### Crystals that contain tungsten: mean nearest-neighbour distance and density

This brief covers 10 crystals that contain tungsten. The mean nearest-neighbour distance and density in the table come from my rev-vdW-DF2 calculations in CP2K 2026.2. The column for mean atomic mass is derived from each formula, not computed.

```
crystal   structure  mean nearest-neighbour distance (Å)  density (g/cm³)  mean atomic mass (u)
ReWO6        P4/mmm                               1.8791             7.18                    58
WO2        fluorite                               2.1246            12.14                    72
Rb2TlWF6      Fm-3m                               2.3540             5.42                    67
WPF           P-6m2                               2.4101             8.62                    78
WMoSeS3        P3m1                               2.4387             6.77                    76
WSeS           C2/m                               2.4590             8.33                    98
RhIrW6         Pm-3                               2.5661            18.69                   175
NbWTe2S2       P3m1                               2.5725             7.23                    99
PdWGe        P4/nmm                               2.6293            12.25                   121
TaW       CsCl type                               2.7939            18.04                   182
```

On the whole, the mean nearest-neighbour distance follows the mean atomic mass: a higher mean atomic mass mostly comes with a larger mean nearest-neighbour distance. WO2 and Rb2TlWF6 do not fit the tendency. With 72 u against 67 u, WO2 has the higher mean atomic mass, while its mean nearest-neighbour distance of 2.1246 Å is smaller than the 2.3540 Å of Rb2TlWF6. TaW has the largest mean nearest-neighbour distance here (2.7939 Å), while ReWO6 has the smallest (1.8791 Å).